**A computational survey of elastic constant C12 and transverse speed of sound in crystals that contain germanium**

We report the elastic constant C12 and transverse speed of sound of 14 crystals that contain germanium, calculated at the PBEsol level with the unnamed code.

| crystal | structure | C12 (GPa) | transverse speed of sound (km/s) |
|---|---|---|---|
| Ir3Ge | I4/mcm | 210.3 | 2.6 |
| Ir4SiGe3 | R3 | 195.0 | 2.1 |
| TiRuGe | P-62m | 150.3 | 3.2 |
| V6GeSn | Pm-3 | 146.8 | 2.5 |
| GaRh3Ge2 | P6/mmm | 117.7 | 3.0 |
| RuGe2 | I4/mcm | 113.4 | 3.0 |
| HfGeS4 | I4_1/a | 75.2 | 2.7 |
| Mg2TiGeSe6 | R3 | 63.3 | 2.0 |
| Si4GeC | P3m1 | 57.9 | 4.0 |
| BaPdSiGe2 | I4mm | 55.1 | 2.6 |
| Ge3Sn2C | P3m1 | 45.7 | 2.5 |
| SiGe4 | R-3m | 38.8 | 3.3 |
| GeSn | wurtzite | 34.8 | 2.4 |
| In2GeTe | I-42d | 34.2 | 1.9 |

Comparison of the elastic constant C12 with the transverse speed of sound reveals no consistent trend across these crystals.